This file holds bulk modulus and density for 11 crystals of three elements. The values come from SevenNet-0 calculations run in SevenNet.

```
crystal           bulk modulus (GPa)  density (g/cm³)
TaW2Mo (Heusler)                 268           16.161
Zr3Nb3Hg2 (R-3)                  110            9.701
In2CO (P3m1)                     109            6.317
CrMoN2 (R-3m)                    200            7.813
CdSiP2 (I-42d)                    69            3.877
V6SiSn (Pm-3)                    165            6.638
SrMgO4 (P2_1/c)                   74            3.936
YMgIr (Imma)                      87            8.389
Si5Sn2C (P-42m)                   75            4.032
Fe2NiCu (R-3m)                   157            8.642
CoCu2Sn (Cmcm)                   124            9.112
```

In most cases, the bulk modulus is higher where the density is higher. This is a tendency, not a rule. Zr3Nb3Hg2 is an exception. Its density is higher than that of CrMoN2 (9.701 g/cm³ against 7.813 g/cm³). Yet its bulk modulus is lower: 110 GPa against 200 GPa. TaW2Mo has the highest bulk modulus in the table, 268 GPa. CdSiP2 has the lowest bulk modulus, 69 GPa.